The minimum direct gap, ionisation energy and electron affinity of some films that contain oxygen

We calculated the minimum direct gap, ionisation energy and electron affinity of 9 films that contain oxygen with HSE03. The calculations were run in the unnamed plane-wave code. The results are in the table. The structures used here come from an earlier relaxation with PBEsol.

```
crystal,crystal structure,film,minimum direct gap (eV),ionisation energy (eV),electron affinity (eV)
Y2Hf2O7(010),C2/m,4.7 Å,4.274,5.9,1.68
HfO2(100),P4_2/nmc,5.4 Å,3.689,5.4,1.67
MgCdO2(10-10),R-3m,3.6 Å,1.446,5.5,4.05
Y2Si2O7(110),C2/m,16.1 Å,5.610,7.3,1.67
SiGeO4(010),Cmmm,9.2 Å,3.602,8.6,4.99
TiO2(001),P4_2/mnm,8.8 Å,3.842,7.2,3.40
Li2NbBiO6(11-20),R-3,5.2 Å,2.442,7.7,5.28
TaAlO4(001),C2/m,18.4 Å,5.311,7.8,2.59
KLaTi2O6(100),I-42m,8.2 Å,3.626,7.0,3.34
```

The electron affinity and the minimum direct gap tend to move in opposite directions. A crystal with a larger electron affinity usually has a smaller minimum direct gap. Compare TaAlO4(001) with HfO2(100). The electron affinity is larger for TaAlO4(001) (2.59 eV) than for HfO2(100) (1.67 eV). But the minimum direct gap of TaAlO4(001) (5.311 eV) is larger than that of HfO2(100) (3.689 eV). In the table, the minimum direct gap ranges from 1.446 eV for MgCdO2(10-10) to 5.610 eV for Y2Si2O7(110). So Y2Si2O7(110) has the largest minimum direct gap and MgCdO2(10-10) the smallest minimum direct gap.